Calculated Young's modulus, elastic constant C13, elastic constant C12 and elastic constant C33 for crystals that contain selenium

The table below lists Young's modulus, elastic constant C13, elastic constant C12 and elastic constant C33 for 18 crystals that contain selenium. All values were calculated with SevenNet-l3i5+D3(BJ) in SevenNet.

```
crystal             Young's modulus (GPa)  C13 (GPa)  C12 (GPa)  C33 (GPa)
ZnCdSe2 (R3m)                        40.0         40       41.3       94.5
BeCd3Te2Se2 (P3m1)                   35.5         34       39.8       88.4
MgZnSe2 (R3m)                        40.0         39       42.1       85.8
Zn2Cd5HgSe8 (P3m1)                   35.2         39       43.7       85.1
Mg4Cd3Se3S4 (R3m)                    38.6         38       44.5       82.6
CdSe (wurtzite)                      32.8         37       44.1       77.2
Mg3Cd3Se5S (P3m1)                    39.2         37       43.6       76.3
CdHgTeSe (R3m)                       27.9         30       34.9       61.2
NaSbSe2 (R-3m)                       51.8         28       28.1       56.3
InBiTeSe2 (R3m)                      36.7         35       40.3       55.4
MnBi2Te2Se2 (R-3m)                   46.2         29       33.7       46.7
ZrSe2 (CdI2 type)                    52.3         17       29.2       45.9
Zn2Al2Se5 (P-3m1)                    45.3         17       40.1       44.1
Bi8Se9 (R-3m)                        39.7         29       28.5       42.3
In2TeSe (P6_3mc)                     27.0         18       24.1       40.6
Al4Se3S (P3m1)                       36.9         11       33.3       33.3
Al2Ga6TeSe7 (P3m1)                   32.9         10       29.6       30.8
GaIn3Te2Se2 (P3m1)                   22.0         14       23.1       26.7
```

Crystals with a higher elastic constant C13 mostly have a higher elastic constant C33 as well. It is a tendency, not a strict rule. Mg4Cd3Se3S4 is one case that doesn't fit. Its elastic constant C13 of 38 GPa is higher than the 34 GPa of BeCd3Te2Se2. Its elastic constant C33 of 82.6 GPa is lower than the 88.4 GPa of BeCd3Te2Se2. Averaged over the 7 crystals that contain cadmium, the elastic constant C33 is 80.8 GPa. For the rest it is 46.2 GPa.